The table lists surface energy, band gap and electron affinity for 10 films that contain boron. All values were calculated with PBEsol in GPAW.

| crystal | crystal structure | film | surface energy (J/m²) | band gap (eV) | electron affinity (eV) |
|---|---|---|---|---|---|
| AlBAsN(11-20) | R3m | 8.1 Å | 1.2 | 0.595 | 4.3 |
| B3BiSbAs(11-20) | P3m1 | 3.7 Å | 0.9 | 0.852 | 4.0 |
| AlBP2(11-20) | R3m | 7.0 Å | 0.8 | 0.741 | 4.7 |
| Al2BP3(100) | I-4m2 | 3.6 Å | 0.8 | 1.311 | 4.0 |
| AlBSbAs(11-20) | R3m | 3.8 Å | 0.7 | 1.254 | 4.1 |
| GaBSb2(11-20) | R3m | 8.0 Å | 0.5 | 0.297 | 4.4 |
| GaBAs2(11-20) | R3m | 3.7 Å | 0.5 | 1.383 | 4.1 |
| B4PN3(11-20) | P3m1 | 6.7 Å | 0.5 | 0.879 | 3.9 |
| RbBSe3(001) | P2_1/c | 11.9 Å | 0.3 | 1.558 | 3.1 |
| NaBF4(001) | Cmcm | 13.7 Å | 0.1 | 7.709 | 1.5 |

Crystals with a larger band gap mostly have a smaller electron affinity. The tendency does not hold for GaBAs2(11-20) and B4PN3(11-20). The band gap is 1.383 eV for GaBAs2(11-20) and 0.879 eV for B4PN3(11-20). The electron affinity is 4.1 eV for GaBAs2(11-20) and 3.9 eV for B4PN3(11-20), so larger for GaBAs2(11-20). NaBF4(001) has the largest band gap, at 7.709 eV. GaBSb2(11-20) has the smallest, at 0.297 eV.